Using VASP with PBE+D3(BJ), I obtained the mean nearest-neighbour distance, energy above the bulk, ionisation energy and layer spacing of 16 sheets that contain gallium, listed in the table below.

\begin{tabular}{lrrrrr}
\hline
crystal & form & mean nearest-neighbour distance (Å) & energy above the bulk (J/m²) & ionisation energy (eV) & layer spacing (Å) \\
\hline
AlGaCl6 & 2 layers & 2.3391 & 0.2 & 7.84 & 5.92 \\
GaAgBr4 & 2 layers & 2.5886 & 0.2 & 6.01 & 6.10 \\
GaIn2Se2S & 2 layers & 2.5313 & 0.3 & 5.74 & 8.15 \\
GaCuBr4 & 3 layers & 2.5507 & 0.3 & 5.18 & 6.11 \\
GaIn2Se3 & 2 layers & 2.5803 & 0.3 & 5.58 & 8.23 \\
LiGaCl4 & 3 layers & 2.3823 & 0.2 & 7.77 & 5.83 \\
Ga4TeSe3 & 2 layers & 2.4842 & 0.3 & 5.40 & 8.24 \\
GaSBr & 2 layers & 2.4589 & 0.3 & 6.37 & 7.74 \\
GaGeTe & 2 layers & 2.5209 & 0.3 & 4.66 & 11.54 \\
Ta2GaBiSe8 & 2 layers & 2.4920 & 0.4 & 5.41 & 5.96 \\
ZnGa2S4 & 2 layers & 2.2820 & 0.3 & 5.25 & 12.11 \\
GaIn3Se4 & 2 layers & 2.5879 & 0.3 & 5.57 & 8.24 \\
GaTeCl & 2 layers & 2.3507 & 0.3 & 6.46 & 7.21 \\
Ga5InTe6 & 2 layers & 2.5918 & 0.3 & 4.89 & 8.38 \\
GaSe & 3 layers & 2.4610 & 0.3 & 5.28 & 7.93 \\
GaS & 2 layers & 2.3446 & 0.3 & 5.90 & 7.70 \\
\hline
\end{tabular}

The ionisation energy ranges from 4.66 eV for GaGeTe to 7.84 eV for AlGaCl6. The ionisation energy and the layer spacing mostly move in opposite directions in this table: a higher ionisation energy usually goes with a smaller layer spacing. This does not hold for GaIn2Se3 and GaCuBr4. Although the ionisation energy of GaIn2Se3 is higher (5.58 eV compared with 5.18 eV), its layer spacing of 8.23 Å is larger than the 6.11 Å of GaCuBr4. Although their ionisation energies are almost equal, at 5.25 eV for ZnGa2S4 and 5.28 eV for GaSe, the layer spacing differs clearly: 12.11 Å against 7.93 Å. Separating the 3 crystals that contain chlorine from the rest gives mean ionisation energies of 7.36 eV and 5.48 eV, respectively.